Crystals of space group Pm that contain sulfur: mean nearest-neighbour distance and density

The table lists the mean nearest-neighbour distance and density of 11 crystals of space group Pm that contain sulfur, calculated with rev-vdW-DF2 in VASP.

```
crystal,mean nearest-neighbour distance (Å),density (g/cm³)
Ge4S3O,2.266,4.22
MnGe3Se3S,2.617,5.25
Sn4Te2Se3SO2,2.443,5.47
WMo3S8,2.417,5.55
Zr4Te6SeS,2.770,6.12
WMoSe2S2,2.456,7.25
HfPtTe2S2,2.552,7.99
W4Te3Se2S3,2.548,8.32
Hf2W2Te6SeS,2.672,8.49
ReSeS,2.438,8.55
Pt4Se7S,2.498,9.30
```

No consistent relation between the density and the mean nearest-neighbour distance is apparent here. The mean nearest-neighbour distance ranges from 2.266 Å for Ge4S3O to 2.770 Å for Zr4Te6SeS.